# Crystals of space group Cmcm that contain silicon and their calculated lattice parameter a, density of states near the Fermi level and formation energy

Calculated values of the lattice parameter a, density of states near the Fermi level and formation energy are reported for 6 crystals of space group Cmcm that contain silicon. All calculations were performed with Quantum ESPRESSO 7.5 at the LDA level.

```
crystal	a (Å)	DOS within 0.2 eV of the Fermi level (states/eV per atom)	formation energy (eV/atom)
ZrSi	3.709	0.3	-1.03
TiSi2	3.488	0.3	-0.68
TiSi	3.447	0.4	-0.86
HfSi	3.647	0.2	-0.90
YSi	4.203	0.5	-0.94
NbSi	3.462	0.5	-0.63
```

The upper end of the lattice parameter a range is occupied by YSi (4.203 Å) and the lower end by TiSi (3.447 Å). A higher formation energy is generally accompanied by a smaller lattice parameter a, although the trend is not strict.

One counterexample is found in TiSi2, whose formation energy is higher than that of TiSi (-0.68 eV/atom against -0.86 eV/atom) while its lattice parameter a is larger (3.488 Å against 3.447 Å). For the series TiSi 3.447 Å, ZrSi 3.709 Å, HfSi 3.647 Å, obtained by moving one element down its group, the steps in lattice parameter a do not all have the same sign.